For 11 crystals of the NiAs type, we report the mean nearest-neighbour distance and lattice parameter c as obtained from calculations with PBEsol, run in the unnamed plane-wave code. The mean atomic mass listed here follows from the formula and is therefore independent of the calculations.

```
crystal  mean nearest-neighbour distance (Å)  c (Å)  mean atomic mass (u)
CrP                                    2.299  5.951                  41.5
AlCu                                   2.568  8.079                  45.3
MoN                                    2.158  5.648                  55.0
VAs                                    2.472  6.529                  62.9
MoP                                    2.441  6.398                  63.5
GaAs                                   2.662  6.379                  72.3
InP                                    2.745  6.528                  72.9
CaTe                                   3.161  7.553                  83.8
TiTe                                   2.758  7.225                  87.7
WP                                     2.448  6.437                 107.4
NbTe                                   2.766  5.270                 110.3
```

Among the crystals listed, the largest mean nearest-neighbour distance belongs to CaTe (3.161 Å) and the smallest mean nearest-neighbour distance to MoN (2.158 Å). A higher mean atomic mass mostly goes together with a larger mean nearest-neighbour distance in this set, with some exceptions. An example that runs the other way is MoP, whose mean atomic mass of 63.5 u is higher than the 45.3 u of AlCu, while its mean nearest-neighbour distance, 2.441 Å, is smaller than the 2.568 Å found for AlCu. In the series CrP 2.299 Å, MoP 2.441 Å, WP 2.448 Å, where only one element changes as it moves down its group, the mean nearest-neighbour distance rises at every step.